# Density of states near the Fermi level, Fermi velocity, lattice parameter a and density of crystals of space group P-3m1

Calculations with vdW-DF-cx in VASP were carried out for 6 crystals of space group P-3m1, and the resulting density of states near the Fermi level, Fermi velocity, lattice parameter a and density are tabulated below.

```
crystal  DOS within 0.2 eV of the Fermi level (states/eV per atom)  mean Fermi velocity (×10⁵ m/s)   a (Å)  density (g/cm³)
CrAgTe2                                                       0.29                             4.1  4.1551             7.46
CrCuTe2                                                       0.31                             4.2  4.0896             7.40
CrAuTe2                                                       0.37                             5.2  4.2681             9.15
In2PN                                                         0.39                             6.9  3.4098             6.84
Ga2PN                                                         0.32                             9.2  3.0974             5.88
Al2PN                                                         0.30                             9.8  2.9836             3.50
```

The order of the crystals by lattice parameter a is identical to their order by density, without exception. CrAuTe2 has the largest lattice parameter a of the table, 4.2681 Å, and Al2PN the smallest, 2.9836 Å.